**Computed ionisation energy and electron affinity for sheets that contain antimony**

Using PBE in VASP, we calculated the ionisation energy and electron affinity of 17 sheets that contain antimony, and the results are listed below. Structure relaxation was done separately, with PBEsol, ahead of the calculations reported here.

| crystal | ionisation energy (eV) | electron affinity (eV) |
|---|---|---|
| SrSbSe2Cl | 5.355 | 4.99 |
| Bi4Sb2Se9 | 5.586 | 4.91 |
| Sb2Se3 | 5.358 | 4.82 |
| CdSnSb2S6 | 5.629 | 4.79 |
| BiSbTeS2 | 5.977 | 4.78 |
| GeSnSb4Se8 | 5.096 | 4.77 |
| Bi3Sb3Te2Se3S4 | 5.526 | 4.77 |
| Bi2Sb2Te2SeS3 | 5.839 | 4.75 |
| GeSnSb4Te2Se6 | 5.150 | 4.74 |
| BiSbTeSeS | 5.731 | 4.70 |
| BiSbTeSe2 | 5.566 | 4.66 |
| GeSnSb4Te4Se4 | 4.821 | 4.63 |
| GeSnSb4Te6Se2 | 4.801 | 4.26 |
| SnBiSbTe4 | 4.891 | 4.22 |
| ScSnSbTe4 | 5.038 | 4.17 |
| GeSnSb4Te8 | 4.606 | 4.11 |
| SbP | 3.948 | 3.68 |

At the top end of the ionisation energy range sits BiSbTeS2 with 5.977 eV, and at the bottom end sits SbP with 3.948 eV. Crystals with a larger electron affinity tend to have a higher ionisation energy as well, though there are exceptions. Exceptions exist. Take SrSbSe2Cl: its electron affinity, 4.99 eV, is larger than that of Bi2Sb2Te2SeS3, 4.75 eV. Yet its ionisation energy, 5.355 eV, is lower than that of Bi2Sb2Te2SeS3, 5.839 eV. Sb2Se3 also breaks the pattern relative to BiSbTeSeS. With 4.82 eV, its electron affinity is larger than the 4.70 eV of BiSbTeSeS, while its ionisation energy is lower, at 5.358 eV compared with 5.731 eV. Splitting the table, the 5 entries that contain sulfur come out at a mean ionisation energy of 5.740 eV, compared with 5.018 eV for the remainder.